The distance to the site's neighbours and change in volume per atom of point defects in crystals that contain nitrogen

The table below lists the distance to the site's neighbours and change in volume per atom of 17 point defects in crystals that contain nitrogen, all calculated with PET-OMat-S+D3(BJ) in UPET 0.3.1.

\begin{tabular}{lrrrr}
\hline
crystal & crystal structure & defect & mean distance to neighbours (Å) & change in volume (\%) \\
\hline
Si3N4 & P6\_3/m & 16.7\% In & 2.0490 & 8.3 \\
Ga3AlN4 & P-43m & 16.7\% Sn & 2.0770 & 5.0 \\
GaAl3N4 & P-43m & Se-doped, cell of 32 atoms & 2.3020 & 4.4 \\
Si3Ge3N8 & R3 & S-doped, cell of 28 atoms & 2.1606 & 4.2 \\
ScAlGaN3 & I4mm & 6.67\% S, −2\% biaxial strain in the (001) plane & 2.3201 & 3.5 \\
AlIn2N3 & Cm & 4.17\% Si & 2.3826 & 2.9 \\
GaAlN2 & C222 & Cd-doped, −1.5\% biaxial strain in the (110) plane, cell of 32 atoms & 2.1746 & 2.1 \\
Al2PN & R3m & O-doped, cell of 28 atoms & 2.1371 & 1.3 \\
AlN & wurtzite & 5.56\% C & 1.9147 & 1.3 \\
GaN & wurtzite & 6.25\% Re & 2.0163 & 1.3 \\
Sc2GaIn2N5 & R3m & 6.67\% C & 2.2603 & 0.7 \\
ScAl2GaN4 & Pm & Hf-doped, +3\% biaxial strain in the (010) plane, cell of 32 atoms & 2.0535 & 0.1 \\
ZnSiN2 & R3m & Al-doped, +0.8\% biaxial strain in the (0001) plane, cell of 28 atoms & 1.8676 & -0.9 \\
YScInN3 & P3m1 & Hf-doped, cell of 24 atoms & 2.2511 & -1.6 \\
SrSnNCl & R3m & 25\% Tl & 2.8996 & -2.3 \\
Sc3AlN4 & C2/m & 16.7\% Ti & 2.1275 & -2.9 \\
MgGeN2 & Pna2\_1 & B-doped, cell of 32 atoms & 1.6314 & -3.1 \\
\hline
\end{tabular}

If one sorts the table by distance to the site's neighbours, the change in volume per atom shows no clear pattern along the list. Compare S-doped Si3Ge3N8 and Sc3AlN4 with 16.7% Ti, whose distance to the site's neighbours values, 2.1606 Å and 2.1275 Å, nearly coincide. The change in volume per atom is 4.2 % for S-doped Si3Ge3N8 and −2.9 % for Sc3AlN4 with 16.7% Ti, a clear difference.